Films that contain zinc, calculated ionisation energy, minimum direct gap and electron affinity

The table below lists the ionisation energy, minimum direct gap and electron affinity of 11 films that contain zinc, calculated with PBEsol in VASP.

```json
[
  {"crystal": "CaZnCdSb2(11-20)", "crystal structure": "P3m1", "film": "6.8 Å", "ionisation energy (eV)": 4.08, "minimum direct gap (eV)": 0.5, "electron affinity (eV)": 3.644},
  {"crystal": "Mg2ZnO3(11-20)", "crystal structure": "P-3m1", "film": "4.5 Å", "ionisation energy (eV)": 4.33, "minimum direct gap (eV)": 0.5, "electron affinity (eV)": 3.848},
  {"crystal": "LiZnSnAs2(11-20)", "crystal structure": "–", "film": "8 Å, Zn at the surface", "ionisation energy (eV)": 4.63, "minimum direct gap (eV)": 0.3, "electron affinity (eV)": 4.441},
  {"crystal": "ZnHg2Te2S(010)", "crystal structure": "Imm2", "film": "6.6 Å", "ionisation energy (eV)": 4.86, "minimum direct gap (eV)": 0.5, "electron affinity (eV)": 4.319},
  {"crystal": "Zn4CdTeSe4(010)", "crystal structure": "Imm2", "film": "4.1 Å", "ionisation energy (eV)": 5.00, "minimum direct gap (eV)": 1.5, "electron affinity (eV)": 3.465},
  {"crystal": "ZnP2(001)", "crystal structure": "P4_32_12", "film": "9.2 Å", "ionisation energy (eV)": 5.06, "minimum direct gap (eV)": 1.7, "electron affinity (eV)": 3.683},
  {"crystal": "MgZnO2(010)", "crystal structure": "Pmmn", "film": "6.4 Å", "ionisation energy (eV)": 5.20, "minimum direct gap (eV)": 2.3, "electron affinity (eV)": 3.024},
  {"crystal": "Mg3Zn2O5(010)", "crystal structure": "Immm", "film": "4.2 Å", "ionisation energy (eV)": 5.22, "minimum direct gap (eV)": 2.4, "electron affinity (eV)": 2.868},
  {"crystal": "Zn2TeSe(11-20)", "crystal structure": "R3m", "film": "6.2 Å", "ionisation energy (eV)": 5.41, "minimum direct gap (eV)": 1.8, "electron affinity (eV)": 3.792},
  {"crystal": "Zn2CdSe3(10-10)", "crystal structure": "P6_3mc", "film": "7.1 Å", "ionisation energy (eV)": 5.57, "minimum direct gap (eV)": 1.5, "electron affinity (eV)": 4.088},
  {"crystal": "Zn3Cd2SeS4(11-20)", "crystal structure": "R3m", "film": "4.0 Å", "ionisation energy (eV)": 5.99, "minimum direct gap (eV)": 2.3, "electron affinity (eV)": 3.650}
]
```

LiZnSnAs2(11-20) has the largest electron affinity in the table, 4.441 eV, and Mg3Zn2O5(010) the smallest, 2.868 eV. As a rule, the minimum direct gap tends to be smaller where the electron affinity is larger.

Compare Zn2TeSe(11-20) and CaZnCdSb2(11-20): Zn2TeSe(11-20) has a larger electron affinity, 3.792 eV against 3.644 eV, and still its minimum direct gap of 1.8 eV is larger than the 0.5 eV of CaZnCdSb2(11-20). The electron affinity barely separates CaZnCdSb2(11-20) and ZnP2(001), at 3.644 eV and 3.683 eV. The minimum direct gap does: 0.5 eV against 1.7 eV. The mean electron affinity is 3.247 eV among the 3 crystals that contain oxygen and 3.885 eV among all others.